# Computed mean nearest-neighbour distance and minimum direct gap across crystals that contain zinc

This table collects 10 crystals that contain zinc. Their mean nearest-neighbour distance and minimum direct gap were calculated with VASP 6.6.1 at the N12 level.

| crystal | structure | mean nearest-neighbour distance (Å) | minimum direct gap (eV) |
|---|---|---|---|
| ZrTiZn2O6 | R3 | 1.9473 | 3.3 |
| HfTiZn2O6 | R3 | 1.9456 | 3.2 |
| TiZn2PbO6 | R3 | 1.9564 | 1.9 |
| Cu2ZnSnS4 | I-42m | 2.3099 | 0.4 |
| MgZn5Te6 | Pmm2 | 2.6464 | 1.4 |
| ZnTe | wurtzite | 2.6354 | 1.3 |
| TiZn2SnO6 | R3 | 1.9454 | 2.9 |
| ZnCu2GeS4 | I-42m | 2.2568 | 0.9 |
| Zn2Si2As3P | C2 | 2.3072 | 1.3 |
| TiZn2GeO6 | R3 | 1.8865 | 2.9 |

As a rule of thumb for this set, the larger the mean nearest-neighbour distance, the smaller the minimum direct gap, with some exceptions. The trend does not hold for MgZn5Te6 and ZnCu2GeS4. MgZn5Te6 has a larger mean nearest-neighbour distance than ZnCu2GeS4 (2.6464 Å and 2.2568 Å). Its minimum direct gap of 1.4 eV is still larger than the 0.9 eV of ZnCu2GeS4. Although HfTiZn2O6 and TiZn2PbO6 match closely in mean nearest-neighbour distance, at 1.9456 Å and 1.9564 Å, they differ clearly in minimum direct gap, at 3.2 eV and 1.9 eV. The mean minimum direct gap is 2.8 eV for the 5 crystals that contain oxygen and 1.1 eV for all the others. If you sort by minimum direct gap, ZrTiZn2O6 comes out on top with 3.3 eV, while Cu2ZnSnS4 sits at the bottom with 0.4 eV. The calculations do not tell us which of these crystals can be made, and a few of them have only been studied on paper.